The workflow computed formation energy, volume per atom and maximum atomic spin moment for 9 crystals of four elements. It used PBE as the method and VASP as the program. The results are collected in the following table. The chemical formula alone gives the mean atomic mass. It is listed for reference, not as a calculated result.

| crystal | formation energy (eV/atom) | volume per atom (Å³) | max. spin moment of an atom (μB) | mean atomic mass (u) |
|---|---|---|---|---|
| ScAl4Fe4Sn4 (Fmm2) | −0.02 | 16.9 | 1.65 | 65 |
| Ti3Be2FeC (Fd-3m) | −0.39 | 11.7 | 0.59 | 33 |
| YVCo3Si (P6/mmm) | −0.44 | 14.1 | 0.00 | 57 |
| Nb9Fe2Ni2Si (I4/mcm) | −0.21 | 15.8 | 1.38 | 78 |
| Fe4Ni2Mo6C (Fd-3m) | −0.03 | 12.6 | 1.56 | 71 |
| VAl18Co4Ni3 (Cm) | −0.41 | 14.3 | 0.00 | 36 |
| Ti2Nb2Co5Ni (P4/mmm) | −0.18 | 13.2 | 1.14 | 63 |
| SrCoPtAs2 (P2_1/c) | −0.63 | 18.5 | 0.02 | 98 |
| Nb3FeCo3B7 (Cmcm) | −0.60 | 9.3 | 0.00 | 42 |

The 5 crystals that contain cobalt have a mean maximum atomic spin moment of 0.23 μB. The other crystals have a mean maximum atomic spin moment of 1.29 μB. Sorting by maximum atomic spin moment gives a rough picture of the formation energy. Crystals with a larger maximum atomic spin moment mostly also have a higher formation energy. The tendency does not hold for every pair. For SrCoPtAs2, the maximum atomic spin moment is larger than for YVCo3Si (0.02 μB and 0.00 μB), but the formation energy is lower (−0.63 eV/atom and −0.44 eV/atom).